**Volume per atom and product of resistivity and mean free path in a set of crystals that contain gallium**

For 8 crystals that contain gallium, the volume per atom and product of resistivity and mean free path were obtained from PBEsol calculations carried out with VASP, and the results are collected in the following table.

\begin{tabular}{lrrr}
\hline
crystal & structure & volume per atom (Å³) & resistivity × mean free path (×10⁻¹⁶ Ω m²) \\
\hline
GaBi & P4/nmm & 25.65 & 24.1 \\
SrGa2Ag3 & P6/mmm & 20.24 & 13.7 \\
YGaAu & P6\_3/mmc & 20.14 & 13.0 \\
MgGa3Pt & I4mm & 17.53 & 11.6 \\
LaGa3Rh & I4mm & 19.29 & 11.5 \\
GaAgTe2 & R-3m & 23.82 & 11.2 \\
GaAg2Au & P-6m2 & 16.56 & 11.2 \\
Mn3GaN & Pm-3m & 10.38 & 11.0 \\
\hline
\end{tabular}

The product of resistivity and mean free path ranges from 11.0 ×10⁻¹⁶ Ω m² for Mn3GaN to 24.1 ×10⁻¹⁶ Ω m² for GaBi. As a rule, those crystals whose product of resistivity and mean free path is larger also have a volume per atom that is larger. Not every crystal fits. MgGa3Pt has a larger product of resistivity and mean free path than GaAgTe2 (11.6 ×10⁻¹⁶ Ω m² against 11.2 ×10⁻¹⁶ Ω m²), but a smaller volume per atom (17.53 Å³ against 23.82 Å³).